We compute the volume per atom and formation energy of 9 crystals that contain scandium with SevenNet-0, using SevenNet, and collect the results in the table below. The mean atomic mass column reflects the composition only and is not a result of the calculations.

```
crystal,mean atomic mass (u),volume per atom (Å³),formation energy (eV/atom)
LaScAl2O6 (P4/mmm),33.38,10.42,-3.1124
Sc2AlInSi4O14 (C2),25.82,11.43,-2.8758
Sc2AlGa4InO12 (P1),35.13,11.84,-2.3686
Sc2InN3 (Immm),41.13,11.95,-1.2347
ScBiO3 (R3c),60.39,14.06,-2.4222
ScGa2Ru (Heusler),71.37,15.76,-0.5167
ScAl3 (Cu3Au type),31.48,17.46,-0.4606
ScZr3HfAlN2 (P3m1),69.01,17.68,-1.0332
Sc2Al2GaSb5 (Imm2),82.24,32.24,-0.2795
```

The volume per atom ranges from 10.42 Å³ for LaScAl2O6 to 32.24 Å³ for Sc2Al2GaSb5. A higher formation energy mostly goes with a larger volume per atom in this set. Compared with ScBiO3, Sc2AlGa4InO12 has a higher formation energy (-2.3686 eV/atom against -2.4222 eV/atom), yet a smaller volume per atom (11.84 Å³ against 14.06 Å³), contrary to the trend. The 4 crystals that contain oxygen have a mean volume per atom of 11.94 Å³, and the remaining ones a mean volume per atom of 19.02 Å³.